# Data for point defects in crystals that contain zirconium: distance to the site's neighbours and density of states near the Fermi level

The 7 point defects in crystals that contain zirconium below are listed with their distance to the site's neighbours and density of states near the Fermi level, computed by PBEsol in the unnamed code.

```
crystal   crystal structure                      defect  mean distance to neighbours (Å)  DOS within 0.4 eV of the Fermi level (states/eV per atom)
Zr2Al4C5               R-3m   B-doped, cell of 33 atoms                            2.084                                                       0.22
ZrTiN2                   C2   W-doped, cell of 32 atoms                            2.172                                                       0.39
ZrHfN2                P-6m2   W-doped, cell of 36 atoms                            2.194                                                       0.27
ZrN               rock salt                    6.25% Ru                            2.241                                                       0.38
Zr4HfN4                I4/m  Bi-doped, cell of 36 atoms                            2.460                                                       0.37
Zr3O                 P6_322  Se-doped, cell of 24 atoms                            2.546                                                       0.71
ZrHfV4                F-43m  Mo-doped, cell of 24 atoms                            2.980                                                       1.65
```

No crystal in the table exceeds Mo-doped ZrHfV4 in density of states near the Fermi level (1.65 states/eV per atom), and none falls below B-doped Zr2Al4C5 (0.22 states/eV per atom). A larger distance to the site's neighbours mostly goes with a higher density of states near the Fermi level in these crystals. An exception is Bi-doped Zr4HfN4: its distance to the site's neighbours is larger than that of W-doped ZrTiN2 (2.460 Å against 2.172 Å), yet its density of states near the Fermi level is lower (0.37 states/eV per atom against 0.39 states/eV per atom). The 4 crystals that contain nitrogen have a mean density of states near the Fermi level of 0.35 states/eV per atom, the remaining ones 0.86 states/eV per atom.